The following table gives longitudinal speed of sound, volume per atom, elastic constant C33 and lattice parameter c for each of 12 crystals of space group R3c, as calculated at the MACE-MPA-0+D3(BJ) level in MACE 0.3.16.

| crystal | longitudinal speed of sound (km/s) | volume per atom (Å³) | C33 (GPa) | c (Å) |
|---|---|---|---|---|
| ScAlO3 | 8.916 | 9.790 | 244 | 13.17 |
| AlInO3 | 7.022 | 10.325 | 229 | 13.40 |
| MgTiO3 | 8.383 | 10.336 | 253 | 13.84 |
| LiTaO3 | 5.782 | 10.573 | 252 | 13.84 |
| ScGaO3 | 7.505 | 10.735 | 242 | 13.81 |
| LiNbO3 | 6.158 | 10.813 | 196 | 14.05 |
| GaInO3 | 6.270 | 11.215 | 235 | 13.91 |
| LuGaO3 | 5.398 | 11.333 | 187 | 13.85 |
| HfZnO3 | 5.285 | 11.708 | 225 | 14.29 |
| ZrZnO3 | 6.598 | 11.974 | 217 | 14.42 |
| ScInO3 | 6.929 | 12.395 | 243 | 14.51 |
| NaBiO3 | 4.815 | 13.422 | 133 | 14.26 |

- The longitudinal speed of sound ranges from 4.815 km/s for NaBiO3 to 8.916 km/s for ScAlO3.
- The longitudinal speed of sound and the elastic constant C33 tend to rise together: a higher longitudinal speed of sound usually comes with a higher elastic constant C33.
- Not every pair follows the rule. For AlInO3 the longitudinal speed of sound is 7.022 km/s and for LiTaO3 it is 5.782 km/s, yet the elastic constant C33 of AlInO3 (229 GPa) is lower than that of LiTaO3 (252 GPa).
- Crystals that contain scandium, of which there are 3, show a mean longitudinal speed of sound of 7.783 km/s, while the other crystals average 6.190 km/s.